**Lattice parameter c and formation energy of crystals of space group I4/mcm that contain thallium**

Below are the lattice parameter c and formation energy of 7 crystals of space group I4/mcm that contain thallium. Each value comes from an r2SCAN calculation carried out in the unnamed code.

```
crystal   c (Å)  formation energy (eV/atom)
Th2Tl    6.1821                      −0.177
TlS      6.9005                      −0.344
TlSe     7.0827                      −0.376
InTlTe2  7.2787                      −0.493
InTlSe2  6.9024                      −0.675
GaTlSe2  6.4558                      −0.682
InTlS2   6.6992                      −0.702
```

The largest lattice parameter c belongs to InTlTe2 (7.2787 Å) and the smallest to Th2Tl (6.1821 Å). Sorting the crystals by lattice parameter c leaves their formation energy without any recognisable pattern. The lattice parameter c rises step by step along InTlS2 6.6992 Å, InTlSe2 6.9024 Å, InTlTe2 7.2787 Å, where one element is replaced by the next one down its group.